Computed gap between filled and empty levels, maximum atomic spin moment and change in volume per atom across silicon-doped crystals

Here are calculated values for 8 silicon-doped crystals, covering gap between filled and empty levels, maximum atomic spin moment and change in volume per atom, obtained with PBEsol using the unnamed code.

| crystal | crystal structure | defect | gap between filled and empty levels (eV) | max. spin moment of an atom (μB) | change in volume (%) |
|---|---|---|---|---|---|
| MoO3 | P2_1/c | Si-doped, cell of 32 atoms | 0.000 | 0.658 | −5.95 |
| Sc2AlGaO6 | R3 | Si-doped, cell of 40 atoms | 0.000 | 0.069 | −1.00 |
| MgTe | wurtzite | Si-doped, cell of 36 atoms | 0.000 | 0.698 | −0.62 |
| Na3InP2O8 | C2/m | Si-doped, cell of 56 atoms | 0.065 | 0.371 | 0.68 |
| BeS | zinc blende | Si-doped, cell of 54 atoms | 0.000 | 0.477 | 0.78 |
| SrN6 | Fddd | Si-doped, cell of 42 atoms | 0.607 | 0.186 | 2.42 |
| YN | P6_3/mmc | Si-doped, cell of 48 atoms | 0.114 | 0.274 | 2.42 |
| BaTiO3 | R3m | Si-doped, cell of 35 atoms | 0.547 | 0.627 | 5.46 |

Crystals with a larger gap between filled and empty levels tend to have a larger change in volume per atom as well, though the trend is not strict. The trend breaks for Si-doped Na3InP2O8 relative to Si-doped BeS, where a larger gap between filled and empty levels (0.065 eV rather than 0.000 eV) comes with a change in volume per atom that is smaller, namely 0.68 % rather than 0.78 %.